## Calculated maximum shift of a host atom and outward shift of the neighbours for point defects in crystals that contain tungsten

We calculated maximum shift of a host atom and outward shift of the neighbours for 9 point defects in crystals that contain tungsten. The method was EAM and the program was LAMMPS. The results are collected in the table below.

```
crystal  crystal structure                                                                  defect  max. shift of a host atom (Å)  mean outward shift of neighbours (Å)
W2Mo                 P-3m1                                      Mo-on-W antisite, cell of 27 atoms                          0.006                                  0.00
TiW2                  Cmmm                               W vacancy (site 3 of 3), cell of 35 atoms                          0.146                                 −0.10
TaW                   Cmmm                                      Ta-on-W antisite, cell of 32 atoms                          0.033                                  0.00
Co3W              P6_3/mmc                                      Co-on-W antisite, cell of 24 atoms                          0.545                                 −0.04
Ta2W                P4/mmm                              Ta vacancy (next to 8 W), cell of 23 atoms                          0.041                                 −0.04
W3Mo5                 C2/m                      W vacancy (next to 5 Mo and 3 W), cell of 31 atoms                          0.083                                 −0.06
Ta3W2                 Fmmm                                      Ta-on-W antisite, cell of 35 atoms                          0.037                                  0.01
WMo                 P4/mmm  Mo vacancy, +0.75% biaxial strain in the (001) plane, cell of 31 atoms                          0.062                                 −0.05
WMo8                I4/mmm                             Mo vacancy (next to 8 Mo), cell of 26 atoms                          0.051                                 −0.04
```

The largest outward shift of the neighbours in this set belongs to the Ta-on-W antisite in Ta3W2, and the smallest outward shift of the neighbours belongs to the W vacancy in TiW2. Their values are 0.01 Å and −0.10 Å. Compare the columns for outward shift of the neighbours and maximum shift of a host atom. Where the outward shift of the neighbours is larger, the maximum shift of a host atom is mostly smaller. Not every pair fits. Compare the Co-on-W antisite in Co3W (outward shift of the neighbours −0.04 Å, maximum shift of a host atom 0.545 Å) with the W vacancy in W3Mo5 (outward shift of the neighbours −0.06 Å, maximum shift of a host atom 0.083 Å). The outward shift of the neighbours is larger for the Co-on-W antisite in Co3W, and yet the maximum shift of a host atom is larger.